For this table we took 10 crystals of three elements and ran r2SCAN+rVV10 calculations in the unnamed code to get their maximum zone-centre phonon frequency without LO shift and minimum optical phonon frequency. We did not compute the mean atomic mass. We just read it off the chemical formula.

| crystal | max. phonon at Γ, no LO shift (cm⁻¹) | min. optical phonon at Γ (cm⁻¹) | mean atomic mass (u) |
|---|---|---|---|
| MgTiO3 (R3c) | 800 | 252.55 | 24 |
| Be3CoO4 (I-42m) | 783 | 258.11 | 19 |
| MgPb3O4 (P4/mmm) | 623 | -380.67 | 89 |
| SiPbS4 (P-4m2) | 570 | 30.02 | 61 |
| AlIn2P3 (P3m1) | 437 | 50.72 | 58 |
| W2SeS3 (P-3m1) | 437 | 16.45 | 90 |
| MoTeS (R3m) | 415 | 164.78 | 85 |
| Li5BrCl4 (I4/mmm) | 376 | 67.07 | 26 |
| Hg2TeSe (R3m) | 164 | 14.59 | 152 |
| In2ICl (Amm2) | 133 | -33.08 | 98 |

Be3CoO4 stood out with the highest minimum optical phonon frequency of the set, 258.11 cm⁻¹, and MgPb3O4 with the lowest minimum optical phonon frequency, -380.67 cm⁻¹. On the whole, minimum optical phonon frequency and mean atomic mass pulled in opposite directions here. Where the minimum optical phonon frequency was higher, the mean atomic mass was mostly lower. MoTeS and AlIn2P3 were among the cases that broke the trend. With 164.78 cm⁻¹, MoTeS had a minimum optical phonon frequency that was higher than the 50.72 cm⁻¹ of AlIn2P3, and still its mean atomic mass of 85 u was higher than the 58 u of AlIn2P3. When we listed the phonon frequencies, we gave imaginary ones a minus sign. So a negative value in that table meant the structure was not stable in this form.